Results for crystals that contain lithium: formation energy, mean nearest-neighbour distance and density

For 17 crystals that contain lithium, the formation energy, mean nearest-neighbour distance and density were calculated with UPET at the PET-OMat-S level. The results are given in the table. The mean atomic mass is not a result of the calculations but follows directly from the chemical formula.

```
crystal              formation energy (eV/atom)  mean nearest-neighbour distance (Å)  density (g/cm³)  mean atomic mass (u)
LiScCoH5 (P4/nmm)                       -0.4084                                1.721              2.9                    14
Li12ReMoN8 (P-4m2)                      -0.7458                                1.976              3.6                    22
Li2VS2 (P-4m2)                          -0.9616                                2.424              2.3                    26
LiVNCl (P-6m2)                          -0.7333                                2.226              3.7                    27
LiFeS2 (P-3m1)                          -0.7286                                2.358              3.7                    32
Na6LiAgS4 (C2/m)                        -0.9895                                2.571              2.2                    32
NaLiAl2Se4 (C222_1)                     -1.0370                                2.474              3.1                    50
Li2MgGe2Sn (R3m)                        -0.2396                                2.673              3.9                    50
LiAl4Au (Cccm)                          -0.1565                                2.629              5.2                    52
LiZr4AlC2 (P-6m2)                       -0.5327                                2.513              4.9                    53
Li2Mg2BiAs (P2_1/m)                     -0.5008                                2.739              4.7                    58
LiAgPtH2 (C2/c)                         -0.2149                                1.849              9.2                    62
Ca2LiAg3 (P-3m1)                        -0.2503                                3.074              4.8                    68
LiAgPd2 (Heusler)                       -0.2218                                2.721              8.8                    82
LiMgAuPd (F-43m)                        -0.5361                                2.766              8.5                    84
Li3TaTe4 (Pm-3m)                         0.3122                                2.978              5.6                    89
LiCdAuSn (F-43m)                        -0.2591                                2.958              9.1                   109
```

The extremes of the density are given by LiAgPtH2 with 9.2 g/cm³ at the upper end and by Na6LiAgS4 with 2.2 g/cm³ at the lower end. Crystals with a higher mean atomic mass tend to have a higher density as well. A departure from this tendency is seen for Li3TaTe4 and LiAgPtH2. Although the mean atomic mass of Li3TaTe4 (89 u) is higher than that of LiAgPtH2 (62 u), its density is lower, at 5.6 g/cm³ against 9.2 g/cm³. That Li3TaTe4 is less dense than LiAgPtH2 while having heavier atoms is accounted for by the volume per atom alone. It is 26.4 Å³ for Li3TaTe4 and 11.3 Å³ for LiAgPtH2, and density is the mean atomic mass divided by this volume. For the 3 entries that contain gold, the density averages 7.6 g/cm³. The remaining entries average 4.5 g/cm³.